This table gives calculated values, not measured ones: the maximum gap near the Fermi level, maximum atomic spin moment and maximum shift of a host atom of 6 point defects in crystals that contain hafnium, obtained with PBEsol in VASP.

| crystal | crystal structure | defect | max. gap near the Fermi level (eV) | max. spin moment of an atom (μB) | max. shift of a host atom (Å) |
|---|---|---|---|---|---|
| Hf2SN2 | Immm | N interstitial, cell of 26 atoms | 1.55 | 0.3 | 0.97 |
| Hf3Ge3N8 | R3 | N interstitial, cell of 29 atoms | 0.96 | 0.3 | 0.46 |
| Ba2SrHf3O9 | Cmmm | Hf vacancy (site 1 of 2), cell of 29 atoms | 3.64 | 0.4 | 0.27 |
| HfO2 | P4_2/nmc | Hf vacancy, +3% biaxial strain in the (001) plane, cell of 23 atoms | 3.67 | 0.5 | 0.23 |
| HfTi3O8 | Cm | Ti vacancy (site 1 of 3), cell of 35 atoms | 1.49 | 0.6 | 0.50 |
| Y2HfTiO7 | Cm | Li interstitial, cell of 34 atoms | 4.04 | 0.6 | 0.23 |

Crystals with a larger maximum gap near the Fermi level mostly have a smaller maximum shift of a host atom. The N interstitial in Hf2SN2 departs from this tendency: its maximum gap near the Fermi level is larger than that of the N interstitial in Hf3Ge3N8 (1.55 eV against 0.96 eV), yet its maximum shift of a host atom is larger (0.97 Å against 0.46 Å). The largest maximum gap near the Fermi level belongs to the Li interstitial in Y2HfTiO7 (4.04 eV), the smallest to the N interstitial in Hf3Ge3N8 (0.96 eV).